For 7 crystals of space group I4/mmm, the bulk modulus, transverse speed of sound and Poisson's ratio were calculated with PET-OMat-S+D3(BJ) using UPET 0.3.1, and the results are given in the table.

```
crystal	bulk modulus (GPa)	transverse speed of sound (km/s)	Poisson's ratio
Sc2AlN3	216.00	6.24	0.1957
Sc2InN3	188.60	4.66	0.2261
Mg4ZnO5	165.84	5.16	0.2222
Cs2Ca2BrCl5	25.40	2.11	0.2705
Cs2Ca2Br5Cl	22.22	1.87	0.2614
Cs5Sr2Sb3	15.91	1.43	0.2724
Cs5Sr2Bi3	13.61	1.25	0.2651
```

The highest transverse speed of sound in the table is found for Sc2AlN3 (6.24 km/s), and the lowest transverse speed of sound for Cs5Sr2Bi3 (1.25 km/s). Crystals with a higher transverse speed of sound tend to have a higher bulk modulus as well. An exception to this tendency is provided by Mg4ZnO5 and Sc2InN3: Mg4ZnO5 has the higher transverse speed of sound of the two (5.16 km/s against 4.66 km/s), yet its bulk modulus (165.84 GPa) is lower than that of Sc2InN3 (188.60 GPa).